The table covers 12 crystals of three elements. Their formation energy, density, mean nearest-neighbour distance and minimum optical phonon frequency were not measured but calculated, using SevenNet-l3i5 as implemented in SevenNet.

```
crystal           formation energy (eV/atom)  density (g/cm³)  mean nearest-neighbour distance (Å)  min. optical phonon at Γ (cm⁻¹)
YAlO3 (R3)                           -3.1221              4.4                                 2.00                           157.94
Ti3MoSi4 (Pm)                        -0.7077              5.0                                 2.48                           140.83
HfTi3Si8 (C222)                      -0.5692              5.2                                 2.57                           121.89
Al3NiAg (P3m1)                       -0.3150              5.2                                 2.50                           111.61
V6FePt (Pm-3)                        -0.2945              8.8                                 2.40                           111.15
Fe3CoNi8 (Pmmm)                      -0.0784              8.7                                 2.48                           101.04
Al3Ga2N5 (R3m)                       -1.0631              4.4                                 1.91                            93.62
AlCu6Si (Pmm2)                       -0.1352              7.4                                 2.55                            86.04
Al2Cu3Ag3 (R-3m)                     -0.0499              7.9                                 2.56                            48.45
CsBrF6 (R-3)                         -1.6076              3.6                                 2.07                            45.95
NbSi2O6 (C222)                       -2.5443              2.6                                 1.67                            31.60
Ba3MgSi8 (Cmmm)                      -0.1951              3.7                                 2.72                          -111.27
```

In most pairs of crystals, the one with the higher formation energy also had the higher density. Not every pair followed it. Ba3MgSi8 had a higher formation energy than Ti3MoSi4 (-0.1951 eV/atom against -0.7077 eV/atom), but a density of 3.7 g/cm³, which was lower than the 5.0 g/cm³ of Ti3MoSi4. AlCu6Si compared with V6FePt is an exception too. Although the formation energy of AlCu6Si is higher (-0.1352 eV/atom against -0.2945 eV/atom), its density is lower: 7.4 g/cm³ against 8.8 g/cm³.

In the phonon table, imaginary frequencies were written with a negative sign, and any such entry showed that the structure was unstable in this form.